This page collects the bulk modulus and transverse speed of sound of 14 crystals that contain aluminium, as calculated with PET-MAD-S 1.6 in UPET.

```
crystal        structure  bulk modulus (GPa)  transverse speed of sound (km/s)
Al2Ga5N7            R-3m               254.2                               5.0
Sc2Al3InN6          Amm2               215.4                               5.6
HfAlN2F            P-6m2               191.6                               3.1
Ti4AlInN2          P-3m1               138.3                               4.4
Al2PN             Pmc2_1               132.5                               5.1
ZrHfAl4            F-43m               116.4                               4.0
AlB3As2P2            R3m               115.9                               4.7
TiAl2Cu            P-6m2               100.2                               3.5
Al6P5N              P31m                96.2                               4.8
GaAlP2            Pmn2_1                80.7                               3.9
Al2AsP            P2_1/m                73.0                               3.6
Zn4AlGaAg2Se8       Amm2                57.6                               2.1
AlIn4Sb3As2           Cm                49.1                               2.1
Mg10Al3Sn             Cm                46.4                               3.2
```

The 6 crystals that contain nitrogen have a mean transverse speed of sound of 4.7 km/s, compared with 3.4 km/s for the rest. Crystals with a higher bulk modulus mostly show a higher transverse speed of sound as well, with some exceptions. Comparing HfAlN2F and Al6P5N shows an exception. The bulk modulus is higher for HfAlN2F (191.6 GPa) than for Al6P5N (96.2 GPa). The transverse speed of sound, however, is lower for HfAlN2F (3.1 km/s) than for Al6P5N (4.8 km/s).